**Calculated band gap, effective electron mass and formation energy of crystals of space group C2/c**

This data set lists the band gap, effective electron mass and formation energy of 10 crystals of space group C2/c, all calculated with PBEsol in GPAW 26.7.0.

| crystal | band gap (eV) | electron mass (mₑ) | formation energy (eV/atom) |
|---|---|---|---|
| PdAs2 | 0.335 | 0.20 | -0.278 |
| Li7TaAs4 | 1.543 | 0.66 | -0.657 |
| Cu2GeO2 | 0.919 | 0.46 | -0.697 |
| Zr3HfS8 | 0.787 | 0.71 | -1.505 |
| MnCrCdO4 | 0.576 | 1.62 | -1.600 |
| Na3ICl2 | 3.801 | 0.34 | -1.684 |
| SiGeO4 | 4.130 | 0.51 | -2.137 |
| ScInSi2O7 | 3.576 | 0.46 | -2.737 |
| HfSiO4 | 4.331 | 0.71 | -2.922 |
| TaAlO4 | 3.209 | 2.70 | -2.924 |

Among the crystals listed, the largest band gap belongs to HfSiO4 (4.331 eV) and the smallest band gap to PdAs2 (0.335 eV). The band gaps and formation energies in the table broadly move in opposite directions, so that a crystal with a larger band gap usually has a lower formation energy. Set against MnCrCdO4, Li7TaAs4 breaks the pattern: with 1.543 eV its band gap is larger than the 0.576 eV of MnCrCdO4, but with -0.657 eV/atom its formation energy is higher than the -1.600 eV/atom of MnCrCdO4. Averaged over the 3 crystals that contain silicon, the band gap is 4.012 eV. For the remaining crystals the mean is 1.596 eV.